Calculated effective electron mass, minimum direct gap and volume per atom for crystals of three elements

Listed below are the effective electron mass, minimum direct gap and volume per atom of 12 crystals of three elements, as calculated with PBEsol in VASP 6.6.1. Keep in mind that the mean atomic mass comes from the chemical formula, not from the calculations.

```
crystal                electron mass (mₑ)  mean atomic mass (u)  minimum direct gap (eV)  volume per atom (Å³)
Cd3Te3O10 (P2_1)                    1.322                    55                     2.18                 14.61
Al5Sb3As2 (I-4m2)                   0.130                    65                     0.72                 26.65
InBiO3 (R32)                        0.464                    74                     1.67                 14.63
MgZn5Se6 (R3)                       0.109                    69                     1.42                 23.05
ZnCdSe2 (P-4m2)                     0.069                    84                     0.72                 25.19
CdPbSe2 (Cm)                        0.200                   119                     1.02                 25.23
Pb2OF2 (P4_2/nmc)                   0.493                    94                     2.94                 18.97
Mg6ZnO7 (C2/m)                      0.338                    23                     4.01                  9.39
Sc2AlN3 (I-4m2)                     0.648                    26                     2.34                 12.93
SnSb2O6 (P-31m)                     0.347                    51                     1.44                 14.26
HfRhBi (half-Heusler)               0.122                   163                     0.30                 21.19
Sc5Al2N7 (I-4m2)                    1.011                    27                     2.05                 13.11
```

The minimum direct gap and the volume per atom tend to move in opposite directions: where the minimum direct gap is larger, the volume per atom is usually smaller. This does not hold for CdPbSe2 and HfRhBi. The minimum direct gap of CdPbSe2 is larger (1.02 eV against 0.30 eV), but its volume per atom of 25.23 Å³ is larger than the 21.19 Å³ of HfRhBi. If you take only the 3 crystals that contain selenium, the mean volume per atom is 24.49 Å³, compared with 16.19 Å³ for the rest.